The table below lists the formation energy and mean nearest-neighbour distance of 8 crystals that contain tantalum, all of which were calculated with MACE-MPA-0 in MACE 0.3.16. Whether every one of these crystals can be made is not something these calculations reveal, and some of them exist only on paper.

\begin{tabular}{lrrr}
\hline
crystal & structure & formation energy (eV/atom) & mean nearest-neighbour distance (Å) \\
\hline
Ta2CrC3 & Immm & -0.38 & 2.1534 \\
TaNiSi & half-Heusler & -0.36 & 2.4400 \\
YScTaNbO8 & P2 & -3.30 & 1.9802 \\
ZrTa2CN2 & Pm & -0.86 & 2.1008 \\
TaNb2Co8Mo & P-4m2 & -0.13 & 2.4913 \\
TiTa2NbSi8 & Pmm2 & -0.43 & 2.5090 \\
TaNiSi2 & Pmn2\_1 & -0.37 & 2.4299 \\
HfTaMoC3 & P3m1 & -0.55 & 2.2295 \\
\hline
\end{tabular}

The mean nearest-neighbour distance spans a range from 1.9802 Å for YScTaNbO8 up to 2.5090 Å for TiTa2NbSi8. On the whole, the mean nearest-neighbour distance is larger where the formation energy is higher, even if not every pair of crystals follows this pattern. One pair that departs from this trend is TaNiSi and TiTa2NbSi8. Although the formation energy of TaNiSi is higher (-0.36 eV/atom compared with -0.43 eV/atom), its mean nearest-neighbour distance of 2.4400 Å is smaller than the 2.5090 Å found for TiTa2NbSi8.